### Exercise: density and volume per atom of crystals that contain iridium

Below are 10 crystals that contain iridium. Their density and volume per atom were computed at the MACE-MPA-0 level with MACE.

| crystal | density (g/cm³) | volume per atom (Å³) |
|---|---|---|
| PtIrSiGe (P2_1/m) | 13.0 | 15.590 |
| Ti3Ir (Pm-3n) | 9.1 | 15.366 |
| IrRu (CsCl type) | 16.3 | 14.920 |
| PtIr (C2/m) | 21.6 | 14.902 |
| ScTaIr6B (F-43m) | 17.9 | 14.350 |
| IrRu4 (Cm) | 14.2 | 13.970 |
| CeIr3B2 (P6/mmm) | 14.9 | 13.674 |
| Ni2AuIr (Pmmm) | 15.4 | 13.614 |
| Al4CoCu2Ir (Cmm2) | 7.8 | 13.001 |
| Ni2CuIr (I4/mmm) | 12.7 | 12.177 |

We look for a trend between the volume per atom and the density. This table shows none. Recall how density is computed. It is the mean atomic mass divided by the volume per atom. If the mass is in u and the volume in Å³, the factor 1.6605 gives g/cm³. Of all the crystals, PtIrSiGe has the largest volume per atom, with 15.590 Å³. At the other end stands Ni2CuIr, with 12.177 Å³.